**Density, Poisson's ratio and bulk modulus of crystals that contain vanadium**

For 8 crystals that contain vanadium we calculated the density, Poisson's ratio and bulk modulus with PBEsol, using Quantum ESPRESSO, and the results are collected in the following table.

| crystal | structure | density (g/cm³) | Poisson's ratio | bulk modulus (GPa) |
|---|---|---|---|---|
| VAlO4 | Cmcm | 3.6 | 0.24 | 113.70 |
| LaYV2O8 | I-4m2 | 4.5 | 0.35 | 124.78 |
| V4Co4SiGe3 | P-43m | 7.1 | 0.28 | 198.91 |
| VWSi4 | P4/mmm | 7.4 | 0.17 | 209.24 |
| VMn | CsCl type | 7.7 | 0.29 | 264.48 |
| Ti2VC3 | I4/mmm | 5.3 | 0.21 | 286.62 |
| TaV2N3 | R32 | 9.8 | 0.21 | 356.10 |
| VW2N3 | R32 | 13.4 | 0.25 | 397.53 |

The density spans from 3.6 g/cm³ for VAlO4 to 13.4 g/cm³ for VW2N3. On the whole, the bulk modulus goes up with the density: where the density is higher, the bulk modulus tends to be higher too. Not every pair fits. VWSi4 has a density of 7.4 g/cm³ and Ti2VC3 one of 5.3 g/cm³, so the density of VWSi4 is higher, but the bulk modulus of VWSi4 is lower: 209.24 GPa, compared with 286.62 GPa for Ti2VC3.